### Calculated values of mean nearest-neighbour distance and formation energy for crystals that contain indium

The following table reports calculated mean nearest-neighbour distance and formation energy for 15 crystals that contain indium, obtained with PET-OMAD-S in UPET 0.3.1. Unlike the other columns, the mean atomic mass does not result from the calculations and is obtained from the formula alone.

| crystal | structure | mean nearest-neighbour distance (Å) | mean atomic mass (u) | formation energy (eV/atom) |
|---|---|---|---|---|
| InCd3 | Immm | 2.94 | 113.0 | 0.03 |
| In4Cu | Ccce | 2.72 | 104.6 | 0.02 |
| In5Te3S2 | I4/mmm | 2.85 | 102.1 | −0.33 |
| In4SbAs3 | Cm | 2.66 | 100.7 | −0.15 |
| Al2InBiAs2 | P3m1 | 2.56 | 87.9 | −0.15 |
| In4SbP2N | P-4m2 | 2.46 | 82.1 | 0.01 |
| In2AsN | P-4m2 | 2.33 | 79.6 | 0.08 |
| Zn2InCuSe4 | I-42m | 2.43 | 78.1 | −0.53 |
| CsInS2 | I-42d | 2.71 | 78.0 | −0.94 |
| ScInHgC2 | P-4m2 | 2.37 | 76.9 | 0.88 |
| InAgS2 | Aem2 | 2.45 | 71.7 | −0.39 |
| YInSb2N4 | Pmm2 | 2.25 | 62.9 | −0.09 |
| GaIn4CuS8 | F-43m | 2.39 | 60.6 | −0.58 |
| Al2GaInN4 | Cm | 1.93 | 36.8 | −0.83 |
| Al5InN6 | Cm | 1.91 | 27.8 | −1.20 |

A higher mean atomic mass is, for most of the crystals, accompanied by a larger mean nearest-neighbour distance. For In2AsN and InAgS2 the trend is reversed: In2AsN has the higher mean atomic mass of the two (79.6 u against 71.7 u), while its mean nearest-neighbour distance is smaller (2.33 Å against 2.45 Å). A similar inversion also appears for In4SbP2N relative to CsInS2: its mean atomic mass is higher (82.1 u against 78.0 u), while its mean nearest-neighbour distance of 2.46 Å is smaller than the value of 2.71 Å obtained for CsInS2.